**Calculated density, formation energy and volume per atom of crystals that contain tellurium**

The following table collects density, formation energy and volume per atom for 15 crystals that contain tellurium. These are calculated values, obtained with PBE+D3(BJ) using GPAW.

```
crystal       structure  density (g/cm³)  formation energy (eV/atom)  volume per atom (Å³)
Bi7AsTe4           P3m1            8.855                       -0.07                 32.01
InTe               C2/m            6.657                       -0.27                 30.23
Bi2Sb4Te6Se3       C2/m            6.990                       -0.22                 30.21
SiSn3Te8          P-3m1            6.764                       -0.09                 28.74
In2SbAsTe5Se         Pm            6.670                       -0.18                 28.46
TiMoTe4          P2_1/m            7.270                       -0.46                 24.91
NbWTe4           Pmn2_1            8.827                       -0.27                 24.68
NbWTe4               Cm            8.894                       -0.26                 24.49
TiPtTe2Se2           Pm            8.021                       -0.59                 22.64
W2Mo2Te5SeS2         Pm            8.460                       -0.40                 21.93
TaTeS             P-6m2            8.795                       -0.72                 21.44
Pt3Te3Se2S         P3m1           10.015                       -0.36                 21.33
ZrTaTeS3           P3m1            6.477                       -1.12                 21.19
WTeS             P6_3mc            9.364                       -0.47                 20.31
TaReTeS3           P3m1            8.321                       -0.54                 19.65
```

There is a tendency in the table for the volume per atom to be larger where the formation energy is higher. We should not read too much into this tendency. For In2SbAsTe5Se the formation energy is -0.18 eV/atom and for InTe it is -0.27 eV/atom, so In2SbAsTe5Se has the higher formation energy. Its volume per atom, however, is smaller, at 28.46 Å³ against 30.23 Å³. The same kind of exception appears for Pt3Te3Se2S and TiPtTe2Se2. Although the formation energy of Pt3Te3Se2S (-0.36 eV/atom) is higher than that of TiPtTe2Se2 (-0.59 eV/atom), the volume per atom of Pt3Te3Se2S (21.33 Å³) is smaller than that of TiPtTe2Se2 (22.64 Å³). On average, the volume per atom is 20.98 Å³ for the 6 crystals that contain sulfur and 27.37 Å³ for the rest.